Films that contain palladium: density of states near the Fermi level, mean nearest-neighbour distance and work function

The table below gives the density of states near the Fermi level, mean nearest-neighbour distance and work function of 13 films that contain palladium, calculated with r2SCAN in the unnamed code.

| crystal | crystal structure | film | DOS within 0.2 eV of the Fermi level (states/eV per atom) | mean nearest-neighbour distance (Å) | work function (eV) |
|---|---|---|---|---|---|
| Ba2PdO3(100) | Immm | 5.8 Å | 0.489 | 2.1740 | 2.908 |
| Ta5Nb3Pd(100) | – | 10 Å, Nb at the surface | 1.044 | 2.7084 | 3.610 |
| Ta8Pd(100) | I4/mmm | 19.3 Å | 0.875 | 2.8000 | 3.912 |
| InAuPdSn(11-20) | – | 8 Å, In at the surface | 0.469 | 2.7108 | 4.228 |
| ThPd2Si2(100) | I4/mmm | 4.2 Å | 0.595 | 2.5396 | 4.234 |
| Pd2SiGe(010) | Pmc2_1 | 6.2 Å | 0.454 | 2.4362 | 4.270 |
| Co2PdPtSi4(010) | – | 12 Å, Pd at the surface | 0.265 | 2.2843 | 4.338 |
| Ni4PdPt2(11-20) | R3m | 4.0 Å | 0.805 | 2.4499 | 4.581 |
| Ag2Pd7(10-10) | P-31m | 8.3 Å | 1.443 | 2.6979 | 4.611 |
| PdPtGe2(100) | Pmn2_1 | 7.3 Å | 0.413 | 2.4650 | 4.684 |
| Co3Pd2PtSeO5(100) | – | 13 Å, Se at the surface | 0.224 | 1.9384 | 5.130 |
| PdAsSe(110) | P2_13 | 8.6 Å | 0.406 | 2.4125 | 5.178 |
| Pd3Te4Se2(10-10) | – | 11 Å, Se at the surface | 0.468 | 2.6295 | 5.372 |

- The density of states near the Fermi level ranges from 0.224 states/eV per atom for Co3Pd2PtSeO5(100) to 1.443 states/eV per atom for Ag2Pd7(10-10).
- There is a general tendency for the density of states near the Fermi level to be higher where the mean nearest-neighbour distance is larger.
- This does not hold for PdPtGe2(100) and Ba2PdO3(100). The mean nearest-neighbour distance of PdPtGe2(100) is larger, at 2.4650 Å against 2.1740 Å, but its density of states near the Fermi level is lower, at 0.413 states/eV per atom against 0.489 states/eV per atom.
- Comparing InAuPdSn(11-20) with Ni4PdPt2(11-20) gives a further counterexample: the mean nearest-neighbour distance is 2.7108 Å for InAuPdSn(11-20) and 2.4499 Å for Ni4PdPt2(11-20), whereas the density of states near the Fermi level is 0.469 states/eV per atom for InAuPdSn(11-20) and 0.805 states/eV per atom for Ni4PdPt2(11-20), so the density of states near the Fermi level of InAuPdSn(11-20) is lower despite its larger mean nearest-neighbour distance.